### Calculated values of Debye temperature, shear modulus and density for a set of crystals of two elements

We ran WC calculations in GPAW for 7 crystals of two elements, and the table shows the resulting Debye temperature, shear modulus and density.

```
crystal  structure  elastic Debye temperature (K)  shear modulus (GPa)  density (g/cm³)
HgTe      wurtzite                         134.24                13.43             7.86
BaO      rock salt                         309.58                40.19             6.06
BeTe      wurtzite                         328.76                40.19             5.13
BaSe     rock salt                         215.14                23.12             5.07
LiBr     rock salt                         280.11                19.13             3.60
AlP      rock salt                         537.39                49.81             3.00
LiMg     CsCl type                         435.48                16.61             1.29
```

Crystals with a higher density tend to have a lower Debye temperature, though not in every case. An example that goes the other way: the density of BaO (6.06 g/cm³) is higher than that of BaSe (5.07 g/cm³), and still BaO has a higher Debye temperature, 309.58 K compared with 215.14 K. The highest density in this set belongs to HgTe (7.86 g/cm³). The lowest belongs to LiMg (1.29 g/cm³).